Calculated maximum atomic spin moment and formation energy for crystals of space group I4/mcm

Below you find the maximum atomic spin moment and formation energy for 6 crystals of space group I4/mcm. The numbers are calculated values. We used PBE in VASP.

```
crystal    max. spin moment of an atom (μB)  formation energy (eV/atom)
Mn4CoBi2                                3.5                       0.221
Cr4MoGe3                                1.8                       0.039
Fe4CoB2As                               1.7                      -0.228
Cr4SiSb2                                1.4                       0.064
VFe4SiC2                                0.8                       0.000
Nb4CrSi3                                0.0                      -0.591
```

Mn4CoBi2 has the highest formation energy in the table, at 0.221 eV/atom. Nb4CrSi3 has the lowest formation energy, at -0.591 eV/atom. Compare the formation energy with the maximum atomic spin moment. On the whole, a higher formation energy comes with a larger maximum atomic spin moment. Cr4SiSb2 and Cr4MoGe3 break the pattern. Cr4SiSb2 has the higher formation energy, at 0.064 eV/atom against 0.039 eV/atom. Its maximum atomic spin moment, 1.4 μB, is smaller than the 1.8 μB of Cr4MoGe3.